Below are the density and Fermi velocity of 8 crystals that contain silicon, each obtained from a rev-vdW-DF2 calculation in VASP.

```
crystal,structure,density (g/cm³),mean Fermi velocity (×10⁵ m/s)
InAuSi,I4mm,9.4,9.463
HfSi2,I4/mmm,8.1,5.399
SiPb2C,Pmm2,8.0,8.412
TiTaSi2,P-6m2,7.7,6.242
SiPbN2,P-6m2,6.7,4.383
TiSiSnC,R3m,5.2,2.333
CdSiN2,P-6m2,4.7,3.468
CaSiN2,P-6m2,2.1,3.100
```

For InAuSi the density is 9.4 g/cm³, the highest density listed. For CaSiN2 it is 2.1 g/cm³, the lowest density listed. A higher Fermi velocity mostly goes with a higher density in this table. SiPb2C has a higher Fermi velocity than HfSi2 (8.412 ×10⁵ m/s against 5.399 ×10⁵ m/s). Its density is nevertheless lower: 8.0 g/cm³ against 8.1 g/cm³. The 3 crystals that contain nitrogen have a mean density of 4.5 g/cm³, the others one of 7.7 g/cm³.